The following table reports calculated minimum direct gaps for 12 crystals that contain oxygen, obtained with AM05 in SIESTA. Prior to these calculations, the crystal structures were relaxed with PBE. The mean atomic mass listed in the table is not a calculated quantity but follows directly from the chemical formula.

<table>
<tr><th>crystal</th><th>mean atomic mass (u)</th><th>minimum direct gap (eV)</th></tr>
<tr><td>HfTiPb2O6 (P4mm)</td><td>74</td><td>2.79</td></tr>
<tr><td>HfO2 (P2_1/c)</td><td>70</td><td>3.96</td></tr>
<tr><td>Rb2Sn2O3 (R-3m)</td><td>65</td><td>1.29</td></tr>
<tr><td>LuYO3 (P3m1)</td><td>62</td><td>4.10</td></tr>
<tr><td>Zn3CdO4 (P3m1)</td><td>47</td><td>0.24</td></tr>
<tr><td>Ba2SrTi3O9 (P4mm)</td><td>43</td><td>2.36</td></tr>
<tr><td>Zr2HfSiO8 (Cmmm)</td><td>43</td><td>2.29</td></tr>
<tr><td>LuYAl2O6 (R32)</td><td>41</td><td>5.21</td></tr>
<tr><td>K2NbSbO6 (Fm-3m)</td><td>39</td><td>1.78</td></tr>
<tr><td>Li2NbSbO6 (R3)</td><td>32</td><td>2.86</td></tr>
<tr><td>Mg5Zn3O8 (R3m)</td><td>28</td><td>1.88</td></tr>
<tr><td>NaAlO2 (Pna2_1)</td><td>20</td><td>3.87</td></tr>
</table>

Among the crystals considered, LuYAl2O6 has the largest minimum direct gap (5.21 eV), whereas Zn3CdO4 has the smallest minimum direct gap (0.24 eV). No systematic correlation between the mean atomic mass and the minimum direct gap is apparent in these data.